**Volume per atom and density of states near the Fermi level of crystals of two elements**

The table below lists the volume per atom and density of states near the Fermi level of 19 crystals of two elements, all calculated with r2SCAN+rVV10 in the unnamed plane-wave code.

| crystal | volume per atom (Å³) | DOS within 0.2 eV of the Fermi level (states/eV per atom) |
|---|---|---|
| Ba2N (R-3m) | 34.686 | 0.54 |
| Sn7C (P-43m) | 29.309 | 0.28 |
| Nb4Te3 (R-3m) | 21.188 | 0.92 |
| CdAg (CsCl type) | 18.316 | 0.24 |
| Nb8In (I4/mmm) | 18.291 | 0.98 |
| In3Ni2 (P-3m1) | 17.353 | 0.31 |
| Au4W (I4/m) | 16.754 | 0.89 |
| TaMo (Cmmm) | 16.561 | 0.69 |
| AlAg2 (Cmcm) | 16.215 | 0.27 |
| Al3Rh (P6_3/mmc) | 15.108 | 0.17 |
| Pt2Si (P-62m) | 14.419 | 0.18 |
| Ru8W (I4/mmm) | 13.709 | 1.06 |
| TiCo (P4/nmm) | 13.551 | 0.63 |
| MnAl (P4/mmm) | 13.276 | 0.51 |
| CoS (NiAs type) | 12.208 | 0.56 |
| Mo2N (P-31m) | 12.115 | 0.62 |
| NiSi (Pnma) | 11.815 | 0.25 |
| Cu7Rh (Fm-3m) | 11.677 | 0.44 |
| MnB (I4_1/amd) | 8.341 | 0.29 |

If you sort the crystals by density of states near the Fermi level, the volume per atom jumps around without any clear trend. Ba2N has the largest volume per atom in the table, at 34.686 Å³. The smallest volume per atom belongs to MnB, at 8.341 Å³.